I calculated the formation energy and lattice parameter c of 6 crystals of space group P312 that contain oxygen with HSE06 in the unnamed plane-wave code, and the table below lists the results.

```
crystal   formation energy (eV/atom)  c (Å)
SrMnTeO6                     −1.8278   5.43
SrMoTeO6                     −1.8196   5.29
SrReTeO6                     −1.6334   5.27
GaBiTeO6                     −1.3421   5.01
SrMnWO6                      −2.3003   5.38
SrMnSO6                      −1.7367   5.35
```

The lattice parameter c and the formation energy tend to move in opposite directions in this table, although a few rows break the pattern. Compare SrMnTeO6 and SrMnWO6. The lattice parameter c of SrMnTeO6 is larger (5.43 Å against 5.38 Å), and still its formation energy is higher (−1.8278 eV/atom against −2.3003 eV/atom). I split the table: the 3 crystals that contain manganese average 5.39 Å in lattice parameter c, the remaining ones 5.19 Å.

A caveat: calculations of this kind don't show which of these crystals can be made, and a few exist only in theory.